# Comparing crystals that contain yttrium by minimum direct gap and effective hole mass

The following table holds results for 21 crystals that contain yttrium, namely their minimum direct gap and effective hole mass. These were computed with WC in FLEUR. Before these calculations, the structures had been relaxed with a different method, PBEsol. It should be kept in mind that some of these crystals exist only on paper, and calculations of this kind cannot show whether all of them can be made.

```
crystal	minimum direct gap (eV)	hole mass (mₑ)
YScAl2N4 (P4/mmm)	0.39	0.27
YSc2GaN4 (Pmmm)	0.49	0.36
Y2GaN3 (I4/mmm)	0.70	0.36
YSc2InN4 (R-3m)	1.52	0.40
YSc2InN4 (P2/m)	0.71	0.40
YScAlN3 (Imm2)	1.04	0.42
KYSe2 (R-3m)	2.61	0.42
YScN2 (P3m1)	1.86	0.44
YSc2Al2N5 (R-3m)	1.35	0.44
YAlN2 (R-3m)	2.03	0.45
YScAl2N4 (R-3m)	1.51	0.45
LiYTe2 (R-3m)	1.97	0.45
YSc4InN6 (Cm)	1.10	0.48
YScGaN3 (Imm2)	1.57	0.57
YInN2 (R-3m)	1.91	0.60
LiYSe2 (R-3m)	2.57	0.60
YScGa2N4 (R-3m)	1.83	0.67
YAl2GaN4 (P3m1)	2.24	0.85
LiYS2 (R-3m)	2.81	0.86
YGaN2 (R3m)	1.39	2.27
La2YScO6 (P3m1)	3.29	3.63
```

In this table, a larger effective hole mass mostly goes along with a larger minimum direct gap. KYSe2 and YGaN2 are one counterexample. The effective hole mass of YGaN2 (2.27 mₑ) is larger than that of KYSe2 (0.42 mₑ), but the minimum direct gap of YGaN2 (1.39 eV) is smaller than that of KYSe2 (2.61 eV). The series LiYS2 0.86 mₑ, LiYSe2 0.60 mₑ, LiYTe2 0.45 mₑ differs only in one element, taken further down the same group each time. Along it, the effective hole mass decreases at every step.